**Films that contain selenium: ionisation energy, band gap and electron affinity**

Calculations with PBE in SIESTA provided the ionisation energy, band gap and electron affinity of 9 films that contain selenium, which are summarized in the table below. The geometries were taken from an earlier relaxation with PBEsol.

```
crystal            crystal structure                    film  ionisation energy (eV)  band gap (eV)  electron affinity (eV)
HgPb3Te3Se(010)                 Amm2                   6.1 Å                   4.388            0.6                     3.8
Zr3Sn3Se2S10(110)                  –  8 Å, Se at the surface                   5.842            0.7                     5.1
InCuSe2(110)                   I-42d                   6.1 Å                   5.180            0.7                     4.5
ZnSe2(110)                      Pa-3                   8.8 Å                   5.168            1.0                     4.2
Be3HgSe2S2(11-20)                R3m                   5.5 Å                   5.689            1.4                     4.2
Pb2SeS(11-20)                   R-3m                   4.2 Å                   4.616            1.7                     2.9
Bi2SeO2(101)                  I4/mmm                   7.4 Å                   4.657            1.7                     2.9
Zn4CdSe5(100)                  I-4m2                   4.0 Å                   5.680            2.5                     3.2
Zn2SeS(100)                   Pmn2_1                   3.9 Å                   6.221            3.5                     2.7
```

The band gap and the electron affinity tend to move in opposite directions: a larger band gap usually comes with a smaller electron affinity. Not every pair follows the rule. For Zr3Sn3Se2S10(110) the band gap is 0.7 eV and for HgPb3Te3Se(010) it is 0.6 eV, yet the electron affinity of Zr3Sn3Se2S10(110) (5.1 eV) is larger than that of HgPb3Te3Se(010) (3.8 eV). If the table is split into the 3 crystals that contain zinc and the remainder, the mean band gap is 2.3 eV in the first group and 1.1 eV in the second.